## Computed volume per atom and Fermi velocity for a set of crystals with the fcc structure

Listed below are 9 crystals with the fcc structure together with their volume per atom and Fermi velocity, as calculated with vdW-DF in SIESTA.

```
crystal  volume per atom (Å³)  mean Fermi velocity (×10⁵ m/s)
Ca                     41.454                             4.0
Ta                     19.136                             5.6
Ti                     17.842                             3.3
Al                     17.076                            14.5
W                      16.834                             4.6
Pt                     16.445                             3.5
Pd                     16.254                             2.3
Cu                     12.515                            11.4
Co                     11.387                             3.6
```

The volume per atom spans a range from 11.387 Å³ for Co to 41.454 Å³ for Ca. The Fermi velocity does not follow the volume per atom in any recognisable way across this set. Compare Al and W: the volume per atom is 17.076 Å³ and 16.834 Å³, nearly identical, whereas the Fermi velocity is 14.5 ×10⁵ m/s and 4.6 ×10⁵ m/s.